Crystals of space group Pccn: minimum direct gap, lattice parameter b and lattice parameter a

We calculate the minimum direct gap, lattice parameter b and lattice parameter a of 6 crystals of space group Pccn with r2SCAN, running VASP, and collect the results in this table. The calculations do not produce the mean atomic mass. We compute it from the formula.

| crystal | minimum direct gap (eV) | b (Å) | a (Å) | mean atomic mass (u) |
|---|---|---|---|---|
| Bi2O3 | 2.6 | 12.65 | 5.0692 | 93.19 |
| Sb2O3 | 2.5 | 12.41 | 4.9980 | 58.30 |
| Y2O3 | 3.7 | 12.24 | 3.9331 | 45.16 |
| SnO2 | 1.2 | 10.02 | 5.7749 | 50.24 |
| GeO2 | 3.9 | 8.77 | 4.9716 | 34.88 |
| SiO2 | 6.3 | 8.07 | 4.7137 | 20.03 |

Crystals with a larger lattice parameter a mostly have a smaller minimum direct gap. Compare Bi2O3 with Sb2O3: Bi2O3 has a larger lattice parameter a (5.0692 Å against 4.9980 Å), and still its minimum direct gap is larger (2.6 eV against 2.5 eV). The lattice parameter a rises steadily as one element moves down its group: SiO2 4.7137 Å, GeO2 4.9716 Å, SnO2 5.7749 Å. SnO2 has the largest lattice parameter a in the table, at 5.7749 Å, and Y2O3 has the smallest, at 3.9331 Å.